The table below lists the minimum direct gap, formation energy and effective hole mass of 9 crystals that contain oxygen, as calculated with PBE in CP2K. The mean atomic mass given in the table was not a result of the calculations but followed from the chemical formula.

| crystal | structure | minimum direct gap (eV) | formation energy (eV/atom) | hole mass (mₑ) | mean atomic mass (u) |
|---|---|---|---|---|---|
| Sc3Zn2InO8 | Cm | 2.2 | -2.5057 | 1.05 | 36 |
| ZrS2O6 | Pa-3 | 3.3 | -1.7703 | 2.36 | 28 |
| ZrHf3O8 | C2/m | 3.6 | -3.5544 | 1.93 | 63 |
| CaSc2HfO6 | R3 | 4.5 | -3.4647 | 2.19 | 40 |
| Sr3Ti2SnO9 | P-3m1 | 2.6 | -2.7778 | 1.15 | 41 |
| Sr3CdPtO6 | R-3c | 2.1 | -1.9683 | 1.76 | 61 |
| CaZn2O3 | P3m1 | 1.1 | -1.8158 | 1.06 | 36 |
| LiCdPO4 | I-4 | 3.7 | -2.0595 | 3.92 | 31 |
| MgSiO3 | C2/m | 4.7 | -2.6847 | 2.82 | 20 |

The minimum direct gap and the effective hole mass generally rose together: a larger minimum direct gap mostly went with a larger effective hole mass. This tendency did not hold for Sc3Zn2InO8 and Sr3CdPtO6. Although Sc3Zn2InO8 had the larger minimum direct gap (2.2 eV against 2.1 eV), its effective hole mass of 1.05 mₑ was smaller than the 1.76 mₑ of Sr3CdPtO6. The largest effective hole mass in the table was that of LiCdPO4 (3.92 mₑ), and the smallest was that of Sc3Zn2InO8 (1.05 mₑ).